For this screening we calculated the band gaps of 10 crystals that contain indium using PBE+D3(BJ) as implemented in SIESTA 5.4.2, and the results are collected in the table. The mean atomic mass listed for each crystal is fixed by its formula and is not an outcome of the calculations.

```
crystal      structure  band gap (eV)  mean atomic mass (u)
AlGa3In2N6        P3m1           0.46                    46
AlGa3In2P6        P3m1           0.89                    54
GaInP2             R3m           0.69                    62
GaInS2           P-3m1           1.08                    62
InAuCl4           C2/m           0.91                    76
AlGa3In2As6       P3m1           0.00                    76
In2BrN             R3m           0.60                    81
GaInSe2          P-6m2           0.51                    86
AlIn3TeSe3        P3m1           0.22                    92
In2CdTe4           I-4           0.80                   122
```

The mean atomic mass does not follow the band gap in any obvious way here. Moving down a group does not change the band gap in one direction here: AlGa3In2N6 0.46 eV, AlGa3In2P6 0.89 eV, AlGa3In2As6 0.00 eV.

PBE+D3(BJ) tends to underestimate band gaps compared with measurement.